### Crystals of space group P4mm: density and mean nearest-neighbour distance

The following table gives the density and mean nearest-neighbour distance of 14 crystals of space group P4mm, as calculated with PET-MAD-S 1.6 in UPET 0.3.1. The mean atomic mass required no calculation of the crystal and was obtained from the formula alone.

```
crystal     mean atomic mass (u)  density (g/cm³)  mean nearest-neighbour distance (Å)
CrTeO6                        34            4.441                                1.760
KLiHI                         43            2.618                                2.393
ScZrCu2Si4                    47            5.000                                2.532
Mg2Ag2CS                      51            4.800                                2.263
CoSbS3                        55            4.749                                2.274
Ta3SbO10                      59            5.281                                1.901
Al2CuSn                       59            5.702                                2.720
TiPbSO2                       64            6.357                                2.138
V3ZnCu3Pd                     64            8.304                                2.585
Zr2Ge2PCl                     66            5.942                                2.702
Ca4AlBi                       66            3.309                                3.209
CsY2AsC                       80            3.791                                2.737
Cs2Ca2SbAs                    90            3.741                                3.316
ScGe2SbTe2                    95            6.523                                2.941
```

The mean nearest-neighbour distance was largest for Cs2Ca2SbAs, at 3.316 Å, and smallest for CrTeO6, at 1.760 Å. The mean nearest-neighbour distance and the mean atomic mass tended to rise together: where the mean nearest-neighbour distance was larger, the mean atomic mass was usually higher as well. A comparison of KLiHI and Ta3SbO10 gave a contrary result: KLiHI had a larger mean nearest-neighbour distance (2.393 Å, against 1.901 Å for Ta3SbO10), but its mean atomic mass was lower (43 u, against 59 u).

These results did not settle which of the crystals could actually be made. Some of them were purely hypothetical.